Films that contain lithium and their calculated ionisation energy and band gap

The table gives the ionisation energy and band gap calculated for 10 films that contain lithium. The calculations were performed with CP2K 2026.2 at the PBE level. The structures used here were obtained from a preceding relaxation with PBEsol.

```
crystal         crystal structure    film  ionisation energy (eV)  band gap (eV)
NaLiCl2(110)               P4/mmm   5.4 Å                    7.00          5.486
Li2BrCl(11-20)               P3m1  16.0 Å                    7.36          5.213
Li4BrCl3(010)                C2/m   7.3 Å                    6.73          4.871
LiNbO3(11-20)                 R-3  10.4 Å                    7.05          3.767
NaLiAl2O4(010)               C2/m   5.7 Å                    5.61          3.579
LiGeBO4(100)                  I-4   9.0 Å                    7.20          3.343
Li2HfO3(010)                 C2/c  13.4 Å                    5.50          3.206
LiInO2(100)              I4_1/amd   8.7 Å                    5.58          1.935
LiCuS2(100)                  Pnnm  11.7 Å                    6.02          0.697
LiAsSe2(110)                 C2/m  16.2 Å                    4.99          0.275
```

Crystals with a higher ionisation energy tend to have a larger band gap as well. A deviation is observed for LiGeBO4(100) compared with Li4BrCl3(010). Its ionisation energy is higher (7.20 eV against 6.73 eV), but its band gap (3.343 eV) is smaller than that of Li4BrCl3(010) (4.871 eV). An additional counterexample is provided by LiCuS2(100) relative to Li2HfO3(010). The higher ionisation energy is found for LiCuS2(100) (6.02 eV, as opposed to 5.50 eV), while the band gap of LiCuS2(100), at 0.697 eV, is smaller than that of Li2HfO3(010) at 3.206 eV.